## How crystals of space group Pm compare in refractive index at 193 nm and band gap

The table below lists the refractive index at 193 nm and band gap of 6 crystals of space group Pm, all calculated with r2SCAN+D3(BJ) in VASP.

```
crystal      refractive index at 193 nm  band gap (eV)
TiSn3Se7S                           2.0            0.0
Sc3SbTe4Se2                         1.4            0.8
SbAs3Te4Se2                         0.9            0.3
Ga3SbTe4Se2                         1.5            0.5
Bi3SbTe4Se2                         1.0            0.4
Hg4Se3S                             1.2            1.2
```

As far as this table goes, refractive index at 193 nm and band gap appear unrelated. No other crystal in the table reaches the refractive index at 193 nm of TiSn3Se7S, 2.0, and none falls below that of SbAs3Te4Se2, 0.9.